**Computed substitution energy and change in volume per atom for point defects in crystals that contain carbon**

The table covers 16 point defects in crystals that contain carbon. Each row gives the substitution energy and change in volume per atom as calculated with PBEsol in the unnamed code.

| crystal | crystal structure | defect | substitution energy (eV) | change in volume (%) |
|---|---|---|---|---|
| NbW2Mo2C5 | P3m1 | Ti-doped, cell of 40 atoms | 0.44 | 0.0 |
| Ti2CN | Pmmn | O-doped, cell of 32 atoms | -1.87 | 0.2 |
| B13C2 | R-3m | O-doped, cell of 60 atoms | 0.05 | 0.4 |
| TaC | rock salt | Zr-doped, cell of 54 atoms | -0.70 | 0.5 |
| Ti6AlSiC4 | P-6m2 | B-doped, cell of 48 atoms | 1.39 | 0.6 |
| Y2CO | R-3m | F-doped, cell of 28 atoms | 0.34 | 0.7 |
| Ti2GaC | P6_3/mmc | B-doped, cell of 32 atoms | 1.54 | 0.9 |
| Ti3Ta3Al2C4 | P3m1 | Zr-doped, cell of 48 atoms | 0.31 | 1.0 |
| CaC2 | C2/m | B-doped, cell of 24 atoms | 2.47 | 1.0 |
| SiC | P6_3mc | Se-doped, cell of 48 atoms | 5.68 | 1.3 |
| TiTaCN | R3m | F-doped, cell of 28 atoms | -1.24 | 1.3 |
| TiNbCN | R3m | Zr-doped, cell of 28 atoms | 0.24 | 2.0 |
| Ti8C5 | R-3m | S-doped, cell of 26 atoms | -0.14 | 2.5 |
| Hf3CN2 | Immm | Cl-doped, cell of 30 atoms | 3.01 | 2.6 |
| Sc4C3 | I-43d | Ge-doped, cell of 28 atoms | 0.99 | 5.1 |
| Si7C | Pmm2 | In-doped, cell of 32 atoms | 0.20 | 5.4 |

For this set, knowing the substitution energy tells you little about the change in volume per atom. Of all entries, Se-doped SiC has the highest substitution energy (5.68 eV), while the substitution energy of O-doped Ti2CN is lowest (-1.87 eV). All defects here are neutral. Their energies refer to atoms exchanged with the pure elements.